Calculations with PBE in VASP were carried out for 9 crystals of space group R3, and the resulting static permittivity and transverse speed of sound are collected below.

```
crystal     static relative permittivity  transverse speed of sound (km/s)
LaScAlBiO6                          30.0                             2.849
Li2NbPO6                            16.7                             3.299
LuY2ScO6                            18.1                             3.413
Zr3Si3N8                            23.0                             3.489
AlGaIn2O6                           14.9                             3.530
Al3BiO6                             22.0                             3.742
AlGa2InO6                           15.0                             3.779
MgZnSiGeO6                          13.7                             4.012
Al5GaN6                              9.0                             5.657
```

Crystals with a higher static permittivity tend to have a lower transverse speed of sound, though not without exceptions. The tendency does not hold for Zr3Si3N8 compared with Li2NbPO6. With static permittivity values of 23.0 and 16.7, their transverse speeds of sound are 3.489 km/s and 3.299 km/s, so the transverse speed of sound of Zr3Si3N8 is higher. The transverse speed of sound is highest for Al5GaN6, with 5.657 km/s, and lowest for LaScAlBiO6, with 2.849 km/s. Among the 3 crystals that contain gallium, the transverse speed of sound averages 4.322 km/s, against 3.467 km/s among the others.

It should be kept in mind that some of these crystals are known only from calculations. Whether all of them can be made is not shown here.